Calculated minimum direct gaps for crystals of three elements

This table contains calculated values of the minimum direct gaps for 9 crystals of three elements. The calculations were made with HSE06+D3(BJ) in VASP. Relaxation of the crystal structures had been carried out with PBE in advance. The mean atomic mass column follows directly from the formula, not from the calculations.

| crystal | structure | minimum direct gap (eV) | mean atomic mass (u) |
|---|---|---|---|
| BeSiN2 | Pna2_1 | 6.7 | 16 |
| SrZn2N2 | P-3m1 | 1.5 | 49 |
| Si2SnC3 | P3m1 | 3.4 | 35 |
| AlIn5Sb6 | P3m1 | 0.4 | 111 |
| Si2GeC3 | P3m1 | 4.1 | 27 |
| Ga4AsP3 | P3m1 | 1.7 | 56 |
| Si2PbC3 | P3m1 | 2.0 | 50 |
| Cu3Ag3N2 | P-4m2 | 1.4 | 68 |
| Al5Sb3As2 | I-4m2 | 1.8 | 65 |

The largest minimum direct gap in the table is found for BeSiN2 (6.7 eV), the smallest for AlIn5Sb6 (0.4 eV). Where the minimum direct gap is larger, the mean atomic mass is usually lower. This does not hold for Al5Sb3As2 and SrZn2N2. The minimum direct gap of Al5Sb3As2 is larger, 1.8 eV against 1.5 eV, while its mean atomic mass is higher, 65 u against 49 u. Averaged over the 4 crystals that contain silicon, the minimum direct gap is 4.0 eV. Over the other crystals it is 1.4 eV. Along Si2GeC3 4.1 eV, Si2SnC3 3.4 eV, Si2PbC3 2.0 eV, where only one element changes down a group, the minimum direct gap decreases at every step.